Band gap and ionisation energy for a set of films with (100) faces

So far, 8 films with (100) faces have been calculated with PBEsol in GPAW 26.7.0, and their band gap and ionisation energy are listed in the table.

| crystal | crystal structure | film | band gap (eV) | ionisation energy (eV) |
|---|---|---|---|---|
| PbBr2(100) | rutile | 10.6 Å | 2.43 | 6.503 |
| YScO3(100) | C2/m | 11.6 Å | 3.70 | 5.986 |
| GaIn2SbAs2(100) | Imm2 | 4.3 Å | 1.36 | 5.040 |
| AlGaInSb3(100) | Imm2 | 4.4 Å | 0.92 | 4.865 |
| GeSn(100) | Pmma | 4.3 Å, H-capped | 1.41 | 4.857 |
| SiGe(100) | Ama2 | 7.8 Å, H-capped | 1.07 | 4.566 |
| SiGeSn(100) | Ima2 | 8.2 Å, H-capped | 0.87 | 4.473 |
| NaLaCd4P4(100) | P2/m | 7.0 Å | 0.99 | 4.351 |

At 6.503 eV, the ionisation energy of PbBr2(100) is the highest in the set, while NaLaCd4P4(100) comes lowest with 4.351 eV. As a rule, a higher ionisation energy goes along with a larger band gap in this table. The trend does not hold for AlGaInSb3(100) and SiGe(100). Although AlGaInSb3(100) has the higher ionisation energy (4.865 eV against 4.566 eV), its band gap is smaller: 0.92 eV against 1.07 eV. On average, the ionisation energy comes to 4.632 eV for the 3 crystals that contain germanium, against 5.349 eV for the rest.